Cadmium-doped crystals: distance to the site's neighbours, substitution energy and change in volume per atom

For 9 cadmium-doped crystals, we calculated distance to the site's neighbours, substitution energy and change in volume per atom with PET-OMat-S+D3(BJ), using UPET 0.3.1. The results are given in the following table.

| crystal | crystal structure | defect | mean distance to neighbours (Å) | substitution energy (eV) | change in volume (%) |
|---|---|---|---|---|---|
| InAlN2 | P3m1 | Cd-doped, cell of 36 atoms | 2.2824 | 4.104 | 2.7 |
| GaIn3Te2Se2 | P3m1 | Cd-doped, cell of 32 atoms | 2.7917 | 0.512 | -0.4 |
| GaAlAs2 | P-4m2 | Cd-doped, cell of 32 atoms | 2.5916 | 1.223 | 1.3 |
| Ga2S3 | Cc | Cd-doped, cell of 30 atoms | 2.5125 | 1.308 | 1.8 |
| InSe | P-6m2 | Cd-doped, cell of 32 atoms | 2.6899 | 0.529 | -0.2 |
| Al2In3As3P2 | R3m | Cd-doped, cell of 30 atoms | 2.5479 | 0.697 | 0.0 |
| Al6GaP7 | Cm | Cd-doped, cell of 42 atoms | 2.5177 | 1.653 | 1.1 |
| InTe | P6_3/mmc | Cd-doped, −1.2% biaxial strain in the (0001) plane, cell of 32 atoms | 2.8063 | 0.417 | -0.5 |
| GaAgTe2 | I-42d | Cd-doped, cell of 32 atoms | 2.7883 | 0.293 | 0.8 |

- Among these crystals, Cd-doped InTe has the largest distance to the site's neighbours (2.8063 Å), while Cd-doped InAlN2 has the smallest (2.2824 Å).
- The distance to the site's neighbours and the substitution energy tend to move in opposite directions: a larger distance to the site's neighbours usually comes with a lower substitution energy.
- Against this trend, Cd-doped GaIn3Te2Se2 has a larger distance to the site's neighbours than Cd-doped GaAgTe2 (2.7917 Å versus 2.7883 Å), and still the substitution energy of Cd-doped GaIn3Te2Se2 is higher: 0.512 eV against 0.293 eV.
- If the table is split into the 3 crystals that contain tellurium and the remainder, the mean distance to the site's neighbours is 2.7954 Å in the first group and 2.5237 Å in the second.